# Computed density, maximum zone-centre phonon frequency without LO shift and volume per atom of crystals of space group Cmcm that contain germanium

Below are 7 crystals of space group Cmcm that contain germanium. Their density, maximum zone-centre phonon frequency without LO shift and volume per atom come from PET-OMat-S calculations carried out in UPET. The formula alone fixes the mean atomic mass, so this column is not a calculated result.

```
crystal  density (g/cm³)  mean atomic mass (u)  max. phonon at Γ, no LO shift (cm⁻¹)  volume per atom (Å³)
Ge3Sn               5.17                 84.15                                   256                  27.0
ScCrGe2             5.55                 60.55                                   394                  18.1
YCrGe2              5.94                 71.54                                   309                  20.0
LaCrGe2             6.43                 84.04                                   264                  21.7
Ni3SiGe             7.34                 55.36                                   401                  12.5
Fe3GeN              7.98                 50.83                                   580                  10.6
Ta2WGe3            12.07                127.27                                   273                  17.5
```

Fe3GeN has the highest maximum zone-centre phonon frequency without LO shift in the table, 580 cm⁻¹, and Ge3Sn the lowest, 256 cm⁻¹. The maximum zone-centre phonon frequency without LO shift and the volume per atom tend to move in opposite directions: a higher maximum zone-centre phonon frequency without LO shift usually means a smaller volume per atom. For ScCrGe2 and Ta2WGe3, the maximum zone-centre phonon frequency without LO shift is 394 cm⁻¹ and 273 cm⁻¹, and the volume per atom is 18.1 Å³ and 17.5 Å³. Here the crystal with the higher maximum zone-centre phonon frequency without LO shift has the larger volume per atom, against the tendency.